**On the minimum direct gap and effective electron mass of crystals that contain barium**

For 8 crystals that contain barium, the table gives the minimum direct gap and effective electron mass as calculated with r2SCAN in GPAW 26.7.0. The structures entering these calculations are those obtained earlier by relaxation with PBEsol. The mean atomic mass requires no calculation of the crystal. It follows from the formula alone.

```
crystal                    minimum direct gap (eV)  electron mass (mₑ)  mean atomic mass (u)
BaTi2SnO6 (Imm2)                             2.150                0.94                 44.78
Ba2CaWO6 (I4/m)                              3.412                0.89                 59.46
Ba2WPbO6 (I4/m)                              2.239                0.70                 76.17
BaSrHfTiO6 (F-43m)                           2.987                0.67                 54.73
BaZrHfPbO6 (Pmm2)                            4.346                0.59                 71.02
BaZrO3 (cubic perovskite)                    3.970                0.50                 55.31
BaLiGaP2 (I-4m2)                             0.761                0.32                 55.19
BaSnS2 (R-3m)                                1.601                0.30                 80.04
```

The minimum direct gap ranges from 0.761 eV for BaLiGaP2 to 4.346 eV for BaZrHfPbO6. The minimum direct gap does not follow the effective electron mass in any recognisable way within this table.